Listed below are 12 crystals of two elements with their densities. The values were calculated in GPAW at the BLYP+D4 level. The column of mean atomic mass was derived from the formulas alone.

| crystal | structure | mean atomic mass (u) | density (g/cm³) |
|---|---|---|---|
| MgB2 | P6/mmm | 15.31 | 2.8 |
| SiC | wurtzite | 20.05 | 3.2 |
| SrO | rock salt | 51.81 | 4.9 |
| MoS2 | P-3m1 | 53.36 | 5.1 |
| TaS2 | P6_3/mmc | 81.69 | 7.1 |
| BaS | rock salt | 84.70 | 4.2 |
| PtS2 | CdI2 type | 86.40 | 8.1 |
| AgBr | rock salt | 93.89 | 6.4 |
| MoTe2 | P6_3/mmc | 117.05 | 7.8 |
| PbS | rock salt | 119.63 | 6.9 |
| InTe | rock salt | 121.21 | 6.6 |
| PbTe | CsCl type | 167.40 | 8.5 |

Crystals with a higher mean atomic mass mostly had a higher density as well. One counterexample was InTe, whose mean atomic mass of 121.21 u was higher than that of PtS2, at 86.40 u. Its density, 6.6 g/cm³, was nevertheless lower than the 8.1 g/cm³ found for PtS2.

For InTe the volume per atom was 30.6 Å³, and for PtS2 it was 17.7 Å³. This difference made InTe the less dense of the two, even though its atoms were heavier. The 3 crystals that contain tellurium had a mean density of 7.6 g/cm³, the others one of 5.4 g/cm³. No crystal in the table had a density above that of PbTe, which was 8.5 g/cm³, or below that of MgB2, which was 2.8 g/cm³.